Crystals that contain antimony: minimum direct gaps

Calculated minimum direct gaps for 14 crystals that contain antimony. Method: LDA. Code: Elk. Note on geometry. Relaxed earlier with r2SCAN, a different method. The mean atomic mass column comes from the formula, not from the calculations.

\begin{tabular}{lrrr}
\hline
crystal & structure & mean atomic mass (u) & minimum direct gap (eV) \\
\hline
AlInSbP & Pmm2 & 73.6 & 0.2 \\
Ga4SbP3 & P-43m & 61.7 & 0.3 \\
Na3Sb & P6\_3/mmc & 47.7 & 0.3 \\
Na3Sb & Fm-3m & 47.7 & 0.4 \\
Rb3Sb & Fm-3m & 94.5 & 0.5 \\
Al3SbAs2 & P3m1 & 58.8 & 0.5 \\
Al2InSb3 & I-4m2 & 89.0 & 0.5 \\
Al2GaSb3 & I-4m2 & 81.5 & 0.6 \\
Na4HgSb2 & R-3m & 76.6 & 0.7 \\
CsK2Sb & Heusler & 83.2 & 0.8 \\
AlSb & wurtzite & 74.4 & 0.9 \\
AlSb & zinc blende & 74.4 & 1.2 \\
BSb & wurtzite & 66.3 & 1.3 \\
Li3Sb & Fm-3m & 35.6 & 2.3 \\
\hline
\end{tabular}

The minimum direct gap of Li3Sb is the largest here, 2.3 eV. That of AlInSbP is the smallest, 0.2 eV. Checked minimum direct gap against mean atomic mass. No clear relation in this set.